The following densities of states near the Fermi level of 13 crystals of space group Pmm2 were calculated with VASP at the r2SCAN level. All crystal structures are those relaxed with PBEsol before the present runs. Unlike the other columns, the mean atomic mass follows directly from the formula.

| crystal | DOS within 0.2 eV of the Fermi level (states/eV per atom) | mean atomic mass (u) |
|---|---|---|
| ZrTi2NbSi4 | 0.519 | 49.0 |
| Al5NiRh2 | 0.374 | 49.9 |
| Al5NiAg2 | 0.331 | 51.2 |
| ZrNbN2 | 0.511 | 53.0 |
| V2Sb2P3Cl3 | 0.435 | 54.5 |
| TaCr2MoN4 | 0.473 | 54.6 |
| Mn2Co3Ni3 | 0.719 | 57.8 |
| ZrNb3Si4 | 0.449 | 60.3 |
| V2SnPbH2 | 0.525 | 71.6 |
| Ti2Ta2Si3Ge | 0.459 | 76.8 |
| HfVSiGe | 0.613 | 82.5 |
| Ga5Cd3 | 0.336 | 85.7 |
| CuAg5Sn2 | 0.249 | 105.0 |

The densities of states near the Fermi level span 0.249 states/eV per atom (CuAg5Sn2) to 0.719 states/eV per atom (Mn2Co3Ni3). Knowing the mean atomic mass of a crystal here says little about its density of states near the Fermi level.